Crystals of space group P3m1 that contain arsenic: minimum optical phonon frequency, maximum zone-centre phonon frequency without LO shift and lattice parameter a

Calculations with PBE+D3(BJ), performed in CP2K, yield the minimum optical phonon frequency, maximum zone-centre phonon frequency without LO shift and lattice parameter a of the 10 crystals of space group P3m1 that contain arsenic listed below.

| crystal | min. optical phonon at Γ (cm⁻¹) | max. phonon at Γ, no LO shift (cm⁻¹) | a (Å) |
|---|---|---|---|
| Al2AsP | 85.55 | 422.07 | 3.923 |
| Al2SbAs | 53.92 | 360.34 | 4.173 |
| GaInAs2 | 53.45 | 243.48 | 4.166 |
| Al2GaSb2As | 45.42 | 360.69 | 4.260 |
| Al2InAs3 | 43.95 | 370.17 | 4.119 |
| Al2BiAs | 40.07 | 354.20 | 4.242 |
| AlInSbAs | 37.95 | 343.18 | 4.333 |
| AlIn2As3 | 32.49 | 353.48 | 4.222 |
| AlGaInAs3 | -28.11 | 365.50 | 4.121 |
| AlGa2As3 | -49.79 | 369.90 | 4.027 |

Crystals with a higher maximum zone-centre phonon frequency without LO shift tend to have a smaller lattice parameter a. The tendency does not hold for Al2GaSb2As and GaInAs2. With a maximum zone-centre phonon frequency without LO shift of 360.69 cm⁻¹, Al2GaSb2As exceeds GaInAs2 (243.48 cm⁻¹), but the lattice parameter a of Al2GaSb2As, 4.260 Å, is larger than that of GaInAs2, 4.166 Å. The largest lattice parameter a in the table belongs to AlInSbAs, with 4.333 Å, and the smallest to Al2AsP, with 3.923 Å. Negative values among the phonon frequencies in the table stand for imaginary frequencies, and these mark the structure as unstable in its present form.